Young's modulus, transverse speed of sound, bulk modulus and density of crystals that contain antimony

This table holds Young's modulus, transverse speed of sound, bulk modulus and density for 11 crystals that contain antimony. The values come from SevenNet-l3i5 calculations in SevenNet 0.13.0.

```
crystal     structure  Young's modulus (GPa)  transverse speed of sound (km/s)  bulk modulus (GPa)  density (g/cm³)
Mn3Sb      Cu3Au type                    231                              3.22                 189            8.587
TaAg2SbO6         R-3                    197                              3.00                 178            8.282
Sb3N5            Cmcm                    177                              3.26                 151            6.409
LaSbO4         Cmc2_1                    158                              3.09                 126            6.397
SrBiSbO6         P312                     95                              2.48                  78            5.950
Th5Sb3       P6_3/mcm                     58                              1.42                  72           10.600
HfCrSb2         P-3m1                     80                              1.87                  63            8.841
In4SbAsP2        Pmm2                     61                              2.16                  47            5.029
VSbSe4           Imma                     29                              1.43                  31            5.308
K2Mg2SbAs        Imma                     31                              2.02                  23            2.939
GaSbTe3            Cc                     13                              0.97                  13            5.299
```

The Young's modulus is highest for Mn3Sb (231 GPa) and lowest for GaSbTe3 (13 GPa). Crystals with a higher bulk modulus mostly have a higher Young's modulus.

Compare Th5Sb3 and HfCrSb2: the bulk modulus is 72 GPa against 63 GPa, the Young's modulus 58 GPa against 80 GPa, so Th5Sb3 combines a higher bulk modulus with a Young's modulus that is lower. Averaged over the 3 crystals that contain oxygen, the Young's modulus is 150 GPa. The remaining crystals average 85 GPa.